# Point defects in crystals that contain silver: defect formation energy and density of states near the Fermi level

This table gives calculated values of the defect formation energy and density of states near the Fermi level for 6 point defects in crystals that contain silver, with every calculation done in the unnamed code at the LDA level.

| crystal | crystal structure | defect | defect formation energy (eV) | DOS within 0.4 eV of the Fermi level (states/eV per atom) |
|---|---|---|---|---|
| Ti2InAg | P4mm | Ag vacancy, cell of 31 atoms | 1.14 | 0.98 |
| Cu2AgSn | P2_1/m | Ag vacancy, cell of 31 atoms | 0.41 | 0.26 |
| LiAg2 | P2/m | Li vacancy, cell of 23 atoms | 1.40 | 0.27 |
| TiAg | P4/nmm | Ti interstitial, cell of 33 atoms | 3.87 | 0.63 |
| Cu3Ag3Sn2 | Pmm2 | Sn vacancy (site 2 of 2), −0.75% biaxial strain in the (100) plane, cell of 31 atoms | 1.52 | 0.28 |
| GaAgO2 | P3m1 | Ga-on-Ag antisite, cell of 36 atoms | -3.10 | 0.08 |

In most cases, the crystals with a higher density of states near the Fermi level are also the ones whose defect formation energy is higher, so the two properties tend to rise together. One exception can be seen when comparing the Ag vacancy in Ti2InAg with the Sn vacancy in Cu3Ag3Sn2. Although the Ag vacancy in Ti2InAg has the higher density of states near the Fermi level (0.98 states/eV per atom against 0.28 states/eV per atom), its defect formation energy of 1.14 eV is lower than that of the Sn vacancy in Cu3Ag3Sn2, which is 1.52 eV. Only neutral defects are considered, and their energies are relative to the pure elements with which atoms are exchanged.